The data set covers 16 crystals that contain copper. For each of them the table gives the minimum optical phonon frequency and Debye temperature, calculated with PET-OMat-S in UPET.

| crystal | structure | min. optical phonon at Γ (cm⁻¹) | elastic Debye temperature (K) |
|---|---|---|---|
| Al6CuPt3Rh2 | Cmmm | 70 | 328 |
| NiCu6Pt | P4/mmm | 102 | 335 |
| Al3Ni3CuPt | P4mm | 81 | 377 |
| AlNiCuW | P4mm | 135 | 396 |
| Fe2CoCu | P2/m | 119 | 328 |
| CoNiCu2 | Pmm2 | 112 | 407 |
| Ni2CuAuSn2 | P-3m1 | 55 | 169 |
| Cu2Pb | I4/mmm | 53 | 145 |
| Cu2GeSe2S | Cmc2_1 | 48 | 275 |
| InCuSnBi | P3m1 | 69 | 119 |
| Ti2Al2Cu3Ag | Pm | 73 | 346 |
| TiCu4W | F-43m | 96 | 349 |
| Co2Cu2N | P4/mmm | 71 | 429 |
| TiAlCu | I4mm | 183 | 461 |
| Cu7Rh | P-6m2 | −73 | 249 |
| NiCu4Ag3 | Pmm2 | 84 | 254 |

- As a rule, the minimum optical phonon frequency is higher where the Debye temperature is higher, though not in every case.
- Co2Cu2N has a higher Debye temperature than Fe2CoCu (429 K against 328 K), yet its minimum optical phonon frequency is lower (71 cm⁻¹ against 119 cm⁻¹).
- The minimum optical phonon frequency ranges from −73 cm⁻¹ for Cu7Rh up to 183 cm⁻¹ for TiAlCu.

If a phonon frequency below is negative, read it as imaginary. The structure is then not stable in this form. Not every crystal here is known to be makeable. The calculations do not settle this, and some of the structures exist only on paper.